### A look at work function and mean nearest-neighbour distance in films with (100) faces that contain oxygen

For 10 films with (100) faces that contain oxygen, we calculated the work function and mean nearest-neighbour distance with PBE, using VASP, and gathered the results in the table.

```
crystal       crystal structure                    film  work function (eV)  mean nearest-neighbour distance (Å)
RuWO4(100)                 Cmmm                   6.8 Å                 5.7                                1.906
LaCuSbO(100)             P4/nmm                   8.2 Å                 2.9                                2.407
TaCrO4(100)                Cmmm                   6.5 Å                 5.1                                1.893
CoPdO2(100)                R-3m                   9.6 Å                 5.0                                1.914
Rb3PtO2(100)           P4_2/mnm                   9.7 Å                 2.1                                2.317
CeRuPO(100)              P4/nmm                   8.0 Å                 3.8                                2.275
Ti2SeO3(100)                  –  9 Å, Se at the surface                 5.4                                2.013
LiNiO2(100)                C2/m                   7.2 Å                 6.5                                1.857
IrO2(100)                     –  11 Å, O at the surface                 6.1                                1.976
CrMoO4(100)                Cmmm                   9.7 Å                 5.5                                1.892
```

LiNiO2(100) has the largest work function in the table, at 6.5 eV, and Rb3PtO2(100) the smallest, at 2.1 eV. Look down the table and a trend appears: crystals whose mean nearest-neighbour distance is larger usually have a work function that is smaller. The trend does not hold for IrO2(100) and TaCrO4(100). With 1.976 Å against 1.893 Å, IrO2(100) is the one whose mean nearest-neighbour distance is larger, but its work function is larger (6.1 eV against 5.1 eV).